Crystals that contain yttrium: band gap, static permittivity and formation energy

Here we compare 13 crystals that contain yttrium by their band gap, static permittivity and formation energy. All values come from calculations with r2SCAN+D3(BJ)-ATM in the unnamed plane-wave code. Calculations of this kind do not show whether all of these crystals can be made, and some of them exist only on paper.

```
crystal    structure  band gap (eV)  static relative permittivity  formation energy (eV/atom)
YAl3O6            R3            5.9                          13.3                     −3.4046
YAlO3           R-3c            5.7                          37.9                     −3.6660
Y3AlO6            R3            5.3                          15.6                     −3.6613
NaYO2           R-3m            5.2                          13.1                     −3.0942
Y2O3            R-3c            5.1                          14.7                     −3.8750
Y2TaNbO8          C2            4.2                          18.9                     −3.5432
LuYV2O8          I-4            3.1                          15.6                     −3.2754
YAuO2           R-3m            3.0                          11.0                     −2.4650
YCuO2           R-3m            2.9                          10.2                     −2.6098
YAgO2           R-3m            2.9                           9.8                     −2.5014
YScV2O8          I-4            2.9                          20.3                     −3.2091
YV2InO8          I-4            2.5                          17.6                     −2.7694
Y2InCu3O6       C2/m            2.2                           9.9                     −2.1613
```

The lowest formation energy belongs to Y2O3 (−3.8750 eV/atom), the highest formation energy to Y2InCu3O6 (−2.1613 eV/atom). As a rule, the band gap is smaller where the formation energy is higher. The tendency does not hold for YAl3O6 and Y2O3. Although YAl3O6 has a higher formation energy (−3.4046 eV/atom against −3.8750 eV/atom), its band gap is larger than that of Y2O3 (5.9 eV against 5.1 eV). On average, the formation energy is −3.5773 eV/atom for the 3 crystals that contain aluminium and −2.9504 eV/atom for the rest.